### Computed work function and density of states near the Fermi level for films with (111) faces

For 6 films with (111) faces, the table gives the work function and density of states near the Fermi level, all calculated in VASP at the optB88-vdW level. These calculations start from structures that were relaxed with PBEsol beforehand.

```
crystal,crystal structure,film,work function (eV),DOS within 0.2 eV of the Fermi level (states/eV per atom)
Fe2Ni3Pt3(111),–,"8 Å, Pt at the surface",5.6,0.86
NiW3(111),Cu3Au type,8.9 Å,5.3,1.09
Ru(111),fcc,15.2 Å,5.2,1.23
CoSi2(111),fluorite,12.3 Å,5.2,0.52
NiSi2(111),fluorite,18.7 Å,4.7,0.31
Nb(111),bcc,3.8 Å,4.1,1.16
```

There is no clear connection between the density of states near the Fermi level and the work function for these crystals. The largest work function in the table belongs to Fe2Ni3Pt3(111), at 5.6 eV, and the smallest work function belongs to Nb(111), at 4.1 eV.